## Computed distance to the site's neighbours and change in volume per atom for beryllium-doped crystals

We calculated the distance to the site's neighbours and change in volume per atom of 10 beryllium-doped crystals. The method was PET-OMAD-S, and the runs were done in UPET.

```
crystal    crystal structure                      defect  mean distance to neighbours (Å)  change in volume (%)
Pt                       fcc  Be-doped, cell of 36 atoms                            2.703                  −0.9
LiZrAlPd               F-43m  Be-doped, cell of 32 atoms                            2.672                  −0.5
Ru                       hcp  Be-doped, cell of 36 atoms                            2.646                  −0.6
Al4BSbAs4                 Cm  Be-doped, cell of 30 atoms                            2.359                  −2.1
Al3SbAs2                Imm2  Be-doped, cell of 30 atoms                            2.332                  −1.8
MgGeAs2                I-42d  Be-doped, cell of 40 atoms                            2.320                  −2.1
GaAs             zinc blende  Be-doped, cell of 32 atoms                            2.269                  −1.8
Al7As5P2                 R3m  Be-doped, cell of 42 atoms                            2.262                  −1.1
Ge                   diamond  Be-doped, cell of 32 atoms                            2.225                  −2.1
AlBAs2                  P3m1  Be-doped, cell of 36 atoms                            2.207                  −2.2
```

Now compare the distance to the site's neighbours with the change in volume per atom. Crystals whose distance to the site's neighbours is larger mostly have a larger change in volume per atom too. This is a tendency, not a strict rule. Compare Be-doped Al4BSbAs4 with Be-doped Al7As5P2. The distance to the site's neighbours is 2.359 Å for Be-doped Al4BSbAs4 and 2.262 Å for Be-doped Al7As5P2. The change in volume per atom is −2.1 % for Be-doped Al4BSbAs4 and −1.1 % for Be-doped Al7As5P2. So here the trend breaks, since the change in volume per atom of Be-doped Al4BSbAs4 is smaller. Group the crystals. The 6 that contain arsenic have a mean change in volume per atom of −1.9 %. The remaining ones have a mean of −1.0 %. Be-doped LiZrAlPd has the largest change in volume per atom here, −0.5 %. Be-doped AlBAs2 has the smallest, −2.2 %.